## Calculated elastic constant C33 and transverse speed of sound for crystals of three elements

For 13 crystals of three elements, the elastic constant C33 and transverse speed of sound given below were calculated with PET-MAD-S 1.6 using UPET 0.3.1.

```
crystal          C33 (GPa)  transverse speed of sound (km/s)
Ge3Sn3N8 (R3)        311.8                              3.30
Ga2AsP (R3m)         147.2                              3.07
AlInBi2 (P-4m2)       57.9                              1.79
TiNbN2 (P4/nmm)      520.9                              4.23
Zn5TeS4 (R3m)        127.8                              2.65
SrAgSi3 (I4mm)       123.3                              2.57
Hg2PBr (R3m)          50.3                              1.26
Ru3WN4 (P-3m1)       409.3                              2.41
NaMgAs (P4/nmm)       75.0                              2.87
Al2CuAu (P3m1)       204.9                              2.00
ZnCdSe2 (P-4m2)       74.6                              1.98
LiSbSe2 (R-3m)        62.2                              2.18
In2AsP (P-4m2)        82.0                              2.28
```

Of all entries, TiNbN2 has the highest transverse speed of sound (4.23 km/s) and Hg2PBr has the lowest (1.26 km/s). A higher elastic constant C33 tends to go with a higher transverse speed of sound in this table. For Al2CuAu and NaMgAs, the elastic constant C33 is 204.9 GPa and 75.0 GPa, and the transverse speed of sound is 2.00 km/s and 2.87 km/s. Here the crystal with the higher elastic constant C33 has the lower transverse speed of sound, against the tendency. The 3 crystals that contain nitrogen have a mean transverse speed of sound of 3.31 km/s, the others one of 2.27 km/s.